# Band gap, maximum zone-centre phonon frequency without LO shift and density for a set of crystals that contain selenium

For 11 crystals that contain selenium, the band gap, maximum zone-centre phonon frequency without LO shift and density were calculated with PBE, using SIESTA, and are given in the following table.

```
crystal,band gap (eV),"max. phonon at Γ, no LO shift (cm⁻¹)",density (g/cm³)
CaSe (rock salt),2.28,170.03,3.72
Cd2SeS (P-4m2),0.81,241.29,4.97
Sc2GeSe4 (I-4m2),0.52,242.04,4.68
ZrSe2 (P4_2/nmc),0.48,227.58,5.60
HgPbTeSe (Pmm2),0.18,142.17,6.68
ZrHfSe4 (I-4m2),0.00,199.11,6.05
CdSe (NiAs type),0.00,163.01,6.70
HfWSe8 (P422),0.00,213.06,6.89
Ba2Ag2SeC (P-6m2),0.00,190.96,6.28
ZnCd4TeSe4 (R3m),0.00,220.02,5.25
LaZnSbSe (P4/nmm),0.00,183.99,6.33
```

Crystals with a larger band gap tend to have a lower density. A counterexample is provided by HgPbTeSe and ZnCd4TeSe4. The band gap is 0.18 eV for HgPbTeSe and 0.00 eV for ZnCd4TeSe4, so that of HgPbTeSe is larger. The density is 6.68 g/cm³ for HgPbTeSe and 5.25 g/cm³ for ZnCd4TeSe4, so that of HgPbTeSe is higher. The highest density in the table belongs to HfWSe8, with 6.89 g/cm³, and the lowest to CaSe, with 3.72 g/cm³.